**Elastic constant C12, shear modulus and minimum optical phonon frequency of crystals of space group I-42m**

The table lists the elastic constant C12, shear modulus and minimum optical phonon frequency of 9 crystals of space group I-42m, calculated with PET-OMat-S in UPET. The column of mean atomic masses follows from the formulas and requires no calculation of the crystals.

| crystal | C12 (GPa) | mean atomic mass (u) | shear modulus (GPa) | min. optical phonon at Γ (cm⁻¹) |
|---|---|---|---|---|
| Li3PO4 | 35 | 14.5 | 43.08 | 242.47 |
| NaZn2AlTe4 | 27 | 86.4 | 12.32 | 39.81 |
| Li2Cu2MoS4 | 32 | 40.6 | 23.13 | 76.74 |
| BeAl2SiP4 | 56 | 26.9 | 56.70 | 165.38 |
| BeAl2SiN4 | 141 | 18.4 | 141.36 | 368.16 |
| Li3BiO4 | 45 | 36.7 | 29.52 | 192.15 |
| BeAl2SiAs4 | 46 | 48.8 | 46.99 | 108.14 |
| ZnGa2SnN4 | 111 | 47.4 | 84.06 | 157.54 |
| NaAlHg2S4 | 40 | 72.4 | 13.23 | 15.60 |

The shear modulus tends to increase with the elastic constant C12: crystals whose elastic constant C12 is higher mostly have a higher shear modulus. Compared with Li3PO4, Li3BiO4 has a higher elastic constant C12 (45 GPa against 35 GPa) and nevertheless a lower shear modulus (29.52 GPa against 43.08 GPa). Among the listed crystals, the elastic constant C12 is highest for BeAl2SiN4 (141 GPa) and lowest for NaZn2AlTe4 (27 GPa).

Calculations of this kind do not establish whether all of these crystals can be synthesized. Some of them exist only as computed structures.